## Formation energy and density of crystals that contain germanium

For 12 crystals that contain germanium, the formation energy and density were calculated with PET-OMAD-S in UPET, and the table gathers the results.

| crystal | formation energy (eV/atom) | density (g/cm³) |
|---|---|---|
| Ge3Sn4C (P-43m) | 0.328 | 5.876 |
| MgGeBi2 (I-42d) | 0.115 | 6.256 |
| Si7Ge2C (Cm) | 0.105 | 3.259 |
| Si5GeSn2 (P1) | 0.101 | 3.975 |
| GaGe (I-4m2) | 0.090 | 6.522 |
| GeBiSbTe4 (I-4m2) | −0.030 | 6.920 |
| Ge3SnTe4 (P4/mmm) | −0.129 | 6.510 |
| Zr2SiGeTe8 (Pmmm) | −0.217 | 5.938 |
| PtIrGe2 (Pmc2_1) | −0.449 | 14.059 |
| HfGe2N4 (R3m) | −0.538 | 8.073 |
| Nb5Ge3 (I4/mcm) | −0.551 | 8.677 |
| Pd2SiGe (P2_1/m) | −0.572 | 8.573 |

- Sorting the table by formation energy reveals a broad trend: crystals with a higher formation energy mostly have a lower density.
- One pair that goes against it is GaGe and Zr2SiGeTe8. Although GaGe has the higher formation energy, 0.090 eV/atom compared with −0.217 eV/atom, its density of 6.522 g/cm³ is higher than the 5.938 g/cm³ of Zr2SiGeTe8.
- Averaged over the 3 crystals that contain tin, the formation energy comes to 0.100 eV/atom. For the others it is −0.227 eV/atom.
- Pd2SiGe has the lowest formation energy in the set, −0.572 eV/atom, while that of Ge3Sn4C is the highest, at 0.328 eV/atom.